# Maximum atomic spin moments of crystals that contain cobalt

The maximum atomic spin moments listed here for 13 crystals that contain cobalt are calculated values (PBE, GPAW). The mean atomic mass follows directly from each formula and is not an output of the calculations.

| crystal | structure | max. spin moment of an atom (μB) | mean atomic mass (u) |
|---|---|---|---|
| Fe4Co3Pt | P4/mmm | 2.76 | 74.4 |
| Fe3Co3Ni4 | P4mm | 2.64 | 57.9 |
| MgZn3CoO5 | Imm2 | 2.52 | 35.9 |
| CoO | I-4m2 | 2.14 | 37.5 |
| Co7Ag2Sn2Bi | P3m1 | 1.76 | 89.6 |
| CoAg | CsCl type | 1.75 | 83.4 |
| FeCo2Te4 | C2/m | 1.19 | 97.7 |
| CoNiSi | half-Heusler | 1.18 | 48.6 |
| Ti2CoCu | P4/mmm | 0.81 | 54.6 |
| Co5NiP3 | Amm2 | 0.74 | 49.6 |
| AlCoMo6 | Pm-3 | 0.58 | 82.7 |
| HfCoNiSi2 | C2 | 0.29 | 70.5 |
| Zn3Co | P4_2/mnm | 0.12 | 63.8 |

Fe4Co3Pt has the largest maximum atomic spin moment in the table (2.76 μB), and Zn3Co has the smallest maximum atomic spin moment (0.12 μB). The table shows no clear relation between maximum atomic spin moment and mean atomic mass.